## Mean nearest-neighbour distance and band gap of crystals of space group R-3m that contain sulfur

I ran r2SCAN+D3(BJ) calculations in VASP 6.6.1 for 16 crystals of space group R-3m that contain sulfur and collected their mean nearest-neighbour distance and band gap in the table below.

```
crystal  mean nearest-neighbour distance (Å)  band gap (eV)
BS                                    1.8200           2.22
HfS2                                  2.5345           1.28
PtSeS                                 2.4364           0.31
Bi2TeS2                               2.8434           1.49
La2Te2S                               3.0956           1.33
Bi2Se2S                               2.8689           0.61
GaS                                   2.3286           1.98
TaSeS                                 2.5284           0.00
ZnGa2S4                               2.2694           1.59
In2S3                                 2.5721           0.99
Ga2S3                                 2.3909           0.51
ZrHf3S8                               2.5370           1.20
TiS2                                  2.4156           0.16
Bi2Te2S                               3.0154           0.58
PdPt3S8                               2.3825           0.56
P2Te2S                                2.6391           0.46
```

La2Te2S has the largest mean nearest-neighbour distance in the table, at 3.0956 Å, and BS the smallest mean nearest-neighbour distance, at 1.8200 Å. Comparing mean nearest-neighbour distance with band gap across these crystals gives no recognisable trend.